For 16 crystals that contain gold, volume per atom and minimum optical phonon frequency were calculated with PBEsol in VASP and are tabulated below.

| crystal | volume per atom (Å³) | min. optical phonon at Γ (cm⁻¹) |
|---|---|---|
| LiAuF6 (R-3) | 12.38 | 113.67 |
| AuRh3 (Cu3Au type) | 14.34 | 140.71 |
| NiAu3 (Cu3Au type) | 15.38 | 91.39 |
| AgAuPt2 (C2/m) | 15.76 | 70.37 |
| VAu3 (Cu3Au type) | 16.57 | 81.71 |
| Ag6Au (R-3) | 16.68 | 83.96 |
| AgAu2 (Immm) | 16.84 | 69.64 |
| InAu2Pd (I-4m2) | 17.05 | 84.47 |
| AgAuPd2Sn2 (P-3m1) | 17.60 | 36.51 |
| Al2Au (antifluorite) | 18.01 | 229.10 |
| InAg2Au (P3m1) | 18.11 | 46.81 |
| InAgAu2 (P3m1) | 18.16 | 47.78 |
| YAu3 (Cu3Au type) | 19.53 | 61.19 |
| AuBiS2 (R-3m) | 20.83 | 53.76 |
| NaAu2N (P4/mmm) | 20.93 | -140.89 |
| In2AuSb (F-43m) | 23.45 | 43.45 |

Where the volume per atom is larger, the minimum optical phonon frequency is usually lower. This does not hold for Al2Au and AgAuPt2. Although Al2Au has the larger volume per atom (18.01 Å³ against 15.76 Å³), its minimum optical phonon frequency of 229.10 cm⁻¹ is higher than the 70.37 cm⁻¹ of AgAuPt2. Similar volume per atom, different minimum optical phonon frequency: Al2Au has 18.01 Å³ and 229.10 cm⁻¹, InAgAu2 has 18.16 Å³ and 47.78 cm⁻¹. A negative entry in this table stands for an imaginary phonon frequency and shows that the structure is unstable as given.